**Calculated distance to the site's neighbours and maximum gap near the Fermi level across point defects in crystals that contain silicon**

For 9 point defects in crystals that contain silicon, the table gives the distance to the site's neighbours and maximum gap near the Fermi level that VASP yields at the PBEsol level.

| crystal | crystal structure | defect | mean distance to neighbours (Å) | max. gap near the Fermi level (eV) |
|---|---|---|---|---|
| Si | diamond | 3.12% Sb | 2.570 | 0.4 |
| ZnSiAs2 | I-42d | Sb-doped, cell of 32 atoms | 2.671 | 0.4 |
| Si9Ge | I-4 | P-doped, cell of 30 atoms | 2.331 | 0.5 |
| Ti2Si3C5 | R3m | 20% N | 1.931 | 0.6 |
| TiSiC2 | P3m1 | P-doped, cell of 48 atoms | 2.274 | 0.9 |
| Si3Ge3N8 | R3 | 6.25% C | 1.862 | 1.6 |
| ZnSiN2 | R-3m | Ga-doped, cell of 28 atoms | 2.197 | 1.8 |
| Ge2SiN4 | Imma | Al-doped, cell of 28 atoms | 1.986 | 2.4 |
| ZrSiO4 | F-43m | B-doped, cell of 24 atoms | 1.462 | 4.7 |

The distance to the site's neighbours reaches its maximum for Sb-doped ZnSiAs2 (2.671 Å) and its minimum for B-doped ZrSiO4 (1.462 Å). Crystals with a larger distance to the site's neighbours mostly have a smaller maximum gap near the Fermi level. An exception is Ga-doped ZnSiN2, whose distance to the site's neighbours of 2.197 Å is larger than that of Ti2Si3C5 with 20% N (1.931 Å), while its maximum gap near the Fermi level, 1.8 eV, is larger than that of Ti2Si3C5 with 20% N, 0.6 eV.